## Crystals of space group P4/mmm that contain molybdenum: transverse speed of sound, elastic constant C11 and formation energy

The following table gives calculated values of transverse speed of sound, elastic constant C11 and formation energy for 15 crystals of space group P4/mmm that contain molybdenum. All calculations used PBEsol and were run in the unnamed plane-wave code.

| crystal | transverse speed of sound (km/s) | C11 (GPa) | formation energy (eV/atom) |
|---|---|---|---|
| Ti2AlMo | 3.3 | 241.11 | -0.3487 |
| Al5AgWMo | 3.6 | 247.68 | -0.0864 |
| Ti3Rh2Mo | 2.6 | 274.29 | -0.6142 |
| NbAlMo2 | 3.1 | 278.84 | -0.0518 |
| HfMoSi4 | 4.3 | 288.43 | -0.5225 |
| AlMo3 | 3.0 | 299.86 | 0.0207 |
| NbMoSi4 | 5.2 | 321.02 | -0.5809 |
| NbCo6Mo | 3.5 | 354.76 | -0.0800 |
| TiTa4Mo5 | 2.2 | 358.96 | -0.1592 |
| TaNb4Mo5 | 2.9 | 411.68 | -0.1404 |
| WMo3 | 3.3 | 464.76 | -0.0071 |
| AlRu2Mo3 | 3.5 | 489.82 | -0.0321 |
| TaW2Mo3 | 3.0 | 509.33 | -0.0995 |
| Pt2WMo | 2.9 | 622.11 | -0.2451 |
| Rh2WMo | 3.5 | 624.24 | -0.1986 |

Of all entries, AlMo3 has the highest formation energy (0.0207 eV/atom) and Ti3Rh2Mo the lowest (-0.6142 eV/atom). No clear trend connects the elastic constant C11 with the formation energy for these crystals. Of the crystals in the table, 3 contain titanium. Their mean formation energy is -0.3740 eV/atom, against -0.1686 eV/atom for the others.